## Change in volume per atom and distance to the site's neighbours for a set of point defects in crystals that contain oxygen

Calculations with PET-OMat-S in UPET gave the change in volume per atom and distance to the site's neighbours of the 15 point defects in crystals that contain oxygen in this table.

| crystal | crystal structure | defect | change in volume (%) | mean distance to neighbours (Å) |
|---|---|---|---|---|
| LaAsO4 | I4_1/a | Sb-doped, cell of 60 atoms | 0.85 | 1.91 |
| MgZn2O3 | P3m1 | Ga-doped, cell of 48 atoms | 0.38 | 1.91 |
| AlGaO3 | R32 | 25% Co | -1.66 | 1.96 |
| CaMnO3 | Pnma | 8.33% N | 1.48 | 1.96 |
| TiNbSbO6 | P-1 | 4.17% N | 0.49 | 2.03 |
| MgZn2CdO4 | Cm | Cu-doped, cell of 32 atoms | -0.41 | 2.03 |
| LaYO3 | P3m1 | Zr-doped, cell of 30 atoms | -1.22 | 2.07 |
| Al2GaInO6 | R3 | Sc-doped, cell of 40 atoms | 1.27 | 2.11 |
| Al2O3 | R-3c | As-doped, cell of 40 atoms | 2.73 | 2.11 |
| Ti4Bi2O11 | C2/m | Si-doped, cell of 34 atoms | -0.30 | 2.23 |
| ScAlO3 | R3c | 12.5% Pb | 6.09 | 2.26 |
| Li2VAlO4 | P2/m | Hg-doped, cell of 32 atoms | 5.38 | 2.31 |
| GaInO3 | R3c | 25% Pb | 2.22 | 2.36 |
| TiHClO | Pmm2 | 12.5% Te | 4.13 | 2.52 |
| Y2O3 | P-3m1 | P-doped, cell of 45 atoms | 3.17 | 2.72 |

Crystals with a larger distance to the site's neighbours mostly have a larger change in volume per atom. Zr-doped LaYO3 and Sb-doped LaAsO4 go against it. Although the distance to the site's neighbours of Zr-doped LaYO3 (2.07 Å) is larger than that of Sb-doped LaAsO4 (1.91 Å), its change in volume per atom (-1.22 %) is smaller than the 0.85 % of Sb-doped LaAsO4. With almost equal distance to the site's neighbours, 2.23 Å for Si-doped Ti4Bi2O11 and 2.26 Å for ScAlO3 with 12.5% Pb, the two still differ clearly in change in volume per atom, -0.30 % against 6.09 %.